Defect formation energy, outward shift of the neighbours, maximum shift of a host atom and maximum gap near the Fermi level of point defects in crystals that contain aluminium

The following table gives the defect formation energy, outward shift of the neighbours, maximum shift of a host atom and maximum gap near the Fermi level of 14 point defects in crystals that contain aluminium. The values are results of r2SCAN calculations carried out in the unnamed plane-wave code.

```
crystal      crystal structure                                               defect  defect formation energy (eV)  mean outward shift of neighbours (Å)  max. shift of a host atom (Å)  max. gap near the Fermi level (eV)
Al3InO6                     R3                         In vacancy, cell of 39 atoms                         8.286                                 0.080                           0.28                               3.734
Al2Ga4As3P3                 P1     P-on-Ga antisite (site 2 of 4), cell of 36 atoms                         3.028                                 0.059                           0.10                               0.436
YScAlGaN4                   Pm                   Y-on-Sc antisite, cell of 32 atoms                         0.489                                 0.123                           0.14                               2.158
AlGaO3                      Cm  O vacancy (next to 1 Al and 3 Ga), cell of 29 atoms                         5.373                                -0.050                           0.37                               3.287
AlGa2InO6                   R3            O vacancy (site 1 of 2), cell of 39 atoms                         4.543                                -0.084                           0.48                               2.589
Na3LiAl4O8                  C2            O vacancy (site 3 of 4), cell of 31 atoms                         6.494                                -0.183                           0.40                               3.292
AlGa3In2As6                 Cm    Ga-on-In antisite (site 1 of 2), cell of 36 atoms                        -0.233                                -0.136                           0.15                               0.659
Al2S3                       Cc            S vacancy (site 1 of 3), cell of 29 atoms                         3.198                                 0.070                           1.10                               3.217
Al5GaAs3P3                P3m1     As-on-P antisite (site 3 of 3), cell of 48 atoms                         0.221                                 0.051                           0.06                               1.643
Al4PN3                   P-43m                    N-on-P antisite, cell of 64 atoms                        -3.493                                -0.270                           0.27                               0.402
MgAl2H8                      –                  Al vacancy, sheet, cell of 43 atoms                         6.747                                -0.488                           0.75                               2.501
GaAlP2                     R3m                         Al vacancy, cell of 27 atoms                         3.398                                 0.023                           0.54                               0.654
SrAlGeH                   P3m1                         Al vacancy, cell of 35 atoms                         3.195                                 1.008                           1.01                               0.906
AlIn5Sb6                  Pmm2    Al-on-In antisite (site 2 of 3), cell of 24 atoms                         0.005                                -0.123                           0.13                               0.369
```

Sorting the table by defect formation energy shows the maximum gap near the Fermi level increasing for the most part. An exception is the Al vacancy in GaAlP2: its defect formation energy is higher than that of the Y-on-Sc antisite in YScAlGaN4 (3.398 eV against 0.489 eV), yet its maximum gap near the Fermi level is smaller (0.654 eV against 2.158 eV). Similar values of defect formation energy need not imply similar values of maximum gap near the Fermi level: the S vacancy in Al2S3 and the Al vacancy in SrAlGeH have 3.198 eV and 3.195 eV, but 3.217 eV and 0.906 eV.

The defects are neutral, and their energies refer to atoms exchanged with the pure elements.